**Record of maximum zone-centre phonon frequency without LO shift, volume per atom and minimum optical phonon frequency for crystals that contain mercury**

Below: maximum zone-centre phonon frequency without LO shift, volume per atom and minimum optical phonon frequency for 15 crystals that contain mercury, as calculated with PBE in VASP. The column for mean atomic mass came from the chemical formula alone, not from any calculation.

| crystal | structure | max. phonon at Γ, no LO shift (cm⁻¹) | mean atomic mass (u) | volume per atom (Å³) | min. optical phonon at Γ (cm⁻¹) |
|---|---|---|---|---|---|
| Be2CdHgS4 | P3m1 | 622.03 | 57 | 20.0 | 33.4 |
| Ba2ZnHgO4 | P4/mmm | 586.35 | 76 | 19.3 | 49.3 |
| Be2HgTe2S | P3m1 | 570.93 | 84 | 24.0 | 25.8 |
| CsHgCl3 | cubic perovskite | 192.69 | 88 | 31.5 | 35.0 |
| MgHgSe2 | P6_3mc | 289.79 | 96 | 28.8 | 20.8 |
| Mg2Hg2TeSe3 | Cm | 274.46 | 102 | 30.4 | 23.1 |
| HgCdSe2 | P3m1 | 168.73 | 118 | 30.4 | 27.8 |
| CdHgTeS | P-4m2 | 231.92 | 118 | 31.3 | 17.1 |
| Hg5Se3S2 | I-4m2 | 225.63 | 130 | 29.3 | 18.7 |
| CdHg2Te2S | P3m1 | 222.22 | 133 | 33.1 | 18.4 |
| Hg5Te2Se2S | R3m | 229.05 | 145 | 32.4 | 15.2 |
| Hg2TeSe | P-4m2 | 135.73 | 152 | 33.8 | 14.8 |
| Hg4Te3S | P-4m2 | 195.61 | 152 | 34.2 | 11.5 |
| HgTe | P6_422 | 134.19 | 164 | 32.9 | −26.9 |
| Hg2Pt | antifluorite | 104.16 | 199 | 23.2 | 80.9 |

The volume per atom was largest for Hg4Te3S (34.2 Å³) and smallest for Ba2ZnHgO4 (19.3 Å³). In most cases, a crystal with a higher minimum optical phonon frequency showed a smaller volume per atom.

Against this tendency, the volume per atom of CsHgCl3 (31.5 Å³) was larger than that of MgHgSe2 (28.8 Å³), even though CsHgCl3 had the higher minimum optical phonon frequency (35.0 cm⁻¹ against 20.8 cm⁻¹). The 8 crystals that contain tellurium had a mean volume per atom of 31.5 Å³. The others had a mean of 26.1 Å³. Where the table gave a negative phonon frequency, that frequency was imaginary, and the structure was therefore not stable in this form.